The following table gives the bulk modulus and maximum zone-centre phonon frequency without LO shift of 15 crystals that contain sodium. Every value in it was calculated with PET-OMat-S in UPET 0.3.1.

| crystal | bulk modulus (GPa) | max. phonon at Γ, no LO shift (cm⁻¹) |
|---|---|---|
| Na4HgAs2 (R-3m) | 20.8 | 217 |
| Ba2NaLiAs2 (P-62m) | 29.6 | 289 |
| Na2TaNbP4 (C2/m) | 57.0 | 332 |
| NaGeI3 (P2_1/m) | 4.0 | 170 |
| NaGaSe2 (I-42d) | 27.3 | 239 |
| NaMnFeO4 (Imma) | 119.7 | 625 |
| NaInS2 (R-3m) | 46.6 | 271 |
| NaGaHg2Se3S (Cm) | 36.6 | 312 |
| Na2Au2GePb (Cm) | 40.1 | 180 |
| Na2AlGaTe4 (Pc) | 21.3 | 318 |
| K2NaWF6 (Fm-3m) | 38.6 | 529 |
| Na2InTl (F-43m) | 16.4 | 150 |
| Na3Sb (P6_3/mmc) | 17.9 | 190 |
| NaFeS2O8 (C2/m) | 37.9 | 1218 |
| NaLiPd6 (C2/m) | 108.3 | 342 |

If we sort the table by maximum zone-centre phonon frequency without LO shift, Na2InTl comes at one end with 150 cm⁻¹ and NaFeS2O8 at the other with 1218 cm⁻¹. If I compare two crystals from the table, the one with the higher bulk modulus more often than not has the higher maximum zone-centre phonon frequency without LO shift. I would point to Na2Au2GePb and Na2AlGaTe4 as a case that goes against this. Although Na2Au2GePb has the higher bulk modulus (40.1 GPa, compared with 21.3 GPa), its maximum zone-centre phonon frequency without LO shift (180 cm⁻¹) is lower than that of Na2AlGaTe4 (318 cm⁻¹).